**Computed minimum direct gaps for crystals of space group P4/mmm**

For 14 crystals of space group P4/mmm, the minimum direct gaps given below were calculated with PBEsol in CP2K. The crystal structures had been relaxed beforehand with r2SCAN. The mean atomic mass requires no calculation, since the formula alone fixes it.

| crystal | mean atomic mass (u) | minimum direct gap (eV) |
|---|---|---|
| SrHfAl2O6 | 41.6 | 2.8 |
| CaHfAl2O6 | 36.9 | 2.9 |
| Li2TiWO6 | 34.2 | 0.9 |
| Sr2TiSnO6 | 43.8 | 2.3 |
| BaHf2PbO6 | 79.8 | 3.7 |
| MgHfAl2O6 | 35.3 | 2.9 |
| Mg2ScTaO6 | 37.1 | 1.6 |
| ZrTi2Pb3O9 | 63.5 | 1.5 |
| LaYAl2O6 | 37.8 | 3.4 |
| NaLaZr2O6 | 44.0 | 3.2 |
| Ba3HfSn2O9 | 64.8 | 1.7 |
| ScNbPb2O6 | 64.8 | 1.2 |
| BaHfAl2O6 | 46.6 | 2.5 |
| ZrHfPb2O6 | 78.0 | 2.3 |

- Across the table, the mean atomic mass varies without evident dependence on the minimum direct gap.
- The smallest minimum direct gap, 0.9 eV, belongs to Li2TiWO6, and the largest, 3.7 eV, to BaHf2PbO6.
- Crystals that contain titanium, 3 in number, average 1.6 eV in minimum direct gap, while the remainder average 2.6 eV.

Calculations of this kind do not show whether all of these crystals can be made, and some of them exist only on paper.